Calculated with WC in FLEUR, the densities of states near the Fermi level of 10 crystals that contain aluminium are collected in the table below. Prior to the calculations, each structure was relaxed with PBE. The column for mean atomic mass follows from each formula and is not an output of the calculations.

| crystal | structure | DOS within 0.2 eV of the Fermi level (states/eV per atom) | mean atomic mass (u) |
|---|---|---|---|
| Al3Ni | R-3m | 0.32 | 34.91 |
| AlGa3Sb3P | P3m1 | 0.06 | 79.05 |
| Al3NiCu2 | P-3m1 | 0.22 | 44.46 |
| AlFe2Mo | Heusler | 0.91 | 58.66 |
| VAlB4 | Pmmm | 0.32 | 20.19 |
| YAl2 | cubic Laves | 0.60 | 47.62 |
| Al3RhRu2 | P-3m1 | 0.53 | 64.33 |
| Al3NiCu | P3m1 | 0.20 | 40.64 |
| Ta6AlSb | Pm-3 | 1.18 | 154.31 |
| Al3PtRh2 | Cmmm | 0.26 | 80.31 |

There is no evident trend linking mean atomic mass to density of states near the Fermi level in the data below. Of the crystals in the table, 3 contain nickel. Their mean density of states near the Fermi level is 0.25 states/eV per atom, compared with 0.55 states/eV per atom for the remainder. Density of states near the Fermi level ranges from 0.06 states/eV per atom for AlGa3Sb3P up to 1.18 states/eV per atom for Ta6AlSb.